**Formation energy, volume per atom and maximum atomic spin moment: results for crystals that contain vanadium**

The table below lists formation energy, volume per atom and maximum atomic spin moment for 7 crystals that contain vanadium, calculated with PBE in VASP. Mean atomic mass comes directly from the chemical formula, not from the calculations.

```
crystal	formation energy (eV/atom)	volume per atom (Å³)	mean atomic mass (u)	max. spin moment of an atom (μB)
Mg7V (I4/mmm)	0.15	21.5	27.63	2.50
V3Pd5Pb2 (R-3m)	-0.01	17.1	109.93	2.21
VMnGa5 (Cmmm)	-0.17	15.3	64.93	2.47
VNi2RuSi8 (P4/mmm)	-0.24	14.3	41.17	1.18
LaV2SiGe (Imma)	-0.36	19.2	68.30	0.00
V3Ga2C (P4_132)	-0.38	12.3	50.71	0.00
V9SiGe2 (P-4m2)	-0.38	13.3	52.65	0.00
```

The 3 entries that contain silicon have an average maximum atomic spin moment of 0.39 μB, compared with 1.79 μB for all other entries. The table shows a tendency for maximum atomic spin moment to be larger where formation energy is higher. V3Pd5Pb2 and VMnGa5 do not fit this pattern. Formation energy is higher for V3Pd5Pb2 (-0.01 eV/atom against -0.17 eV/atom), while its maximum atomic spin moment is smaller (2.21 μB against 2.47 μB).